**Data brief: band gaps of crystals of three elements**

The table lists the band gaps of 11 crystals of three elements, calculated with revPBE0 in VASP 6.6.1. The geometries used were relaxed with r2SCAN in advance. Mean atomic masses are given for reference and follow from the formulae.

| crystal | structure | band gap (eV) | mean atomic mass (u) |
|---|---|---|---|
| MgHg3Te4 | P-43m | 1.400 | 142.1 |
| MgHgTe2 | P-4m2 | 2.062 | 120.0 |
| TiPtGe | half-Heusler | 2.316 | 105.2 |
| Mg3HgTe4 | P-43m | 2.656 | 98.0 |
| InCuSe2 | P-4m2 | 1.348 | 84.1 |
| CdSiAs2 | I-42d | 2.127 | 72.6 |
| ZrHf3O8 | P1 | 6.565 | 62.9 |
| ZrHfO4 | Pc | 6.385 | 55.6 |
| MgAgP | P4/nmm | 0.874 | 54.4 |
| SiSn3O8 | P-4m2 | 4.812 | 42.7 |
| MgCuP | P4/nmm | 1.349 | 39.6 |

The mean atomic mass does not follow the band gap in any clear way here. Averaged over the 3 crystals that contain oxygen, the band gap is 5.921 eV. The remaining crystals average 1.766 eV. The largest band gap belongs to ZrHf3O8 and the smallest band gap to MgAgP. InCuSe2 (1.348 eV) and MgCuP (1.349 eV) differ little in band gap. Their mean atomic mass, however, is 84.1 u and 39.6 u respectively.